**Crystals of two elements: minimum optical phonon frequency and Fermi velocity**

This table gives calculated minimum optical phonon frequency and Fermi velocity for 14 crystals of two elements. The calculations used PBE and were run in VASP.

| crystal | structure | min. optical phonon at Γ (cm⁻¹) | mean Fermi velocity (×10⁵ m/s) |
|---|---|---|---|
| Al2In | I4/mmm | 47 | 12.176 |
| MoC | WC type | 518 | 5.512 |
| FePd | R-3m | 110 | 3.695 |
| ReO3 | ReO3 type | 346 | 8.287 |
| Pt2Os | Immm | 99 | 3.444 |
| Al3In | Cu3Au type | 78 | 12.163 |
| AlGa | P4/mmm | 121 | 14.590 |
| Ga3Sn | Cm | 48 | 9.607 |
| Al3W | I4/mmm | 182 | 3.845 |
| LiAl3 | Cu3Au type | 208 | 11.539 |
| Ce3Sn | Cu3Au type | 88 | 1.474 |
| Ta3Ag | Cu3Au type | 111 | 3.577 |
| ZrSe2 | fluorite | 114 | 3.282 |
| HfAl | WC type | 150 | 3.717 |

MoC has the highest minimum optical phonon frequency in the table, at 518 cm⁻¹. Al2In has the lowest minimum optical phonon frequency, at 47 cm⁻¹. Sorting by Fermi velocity leaves the minimum optical phonon frequency scattered without a visible pattern.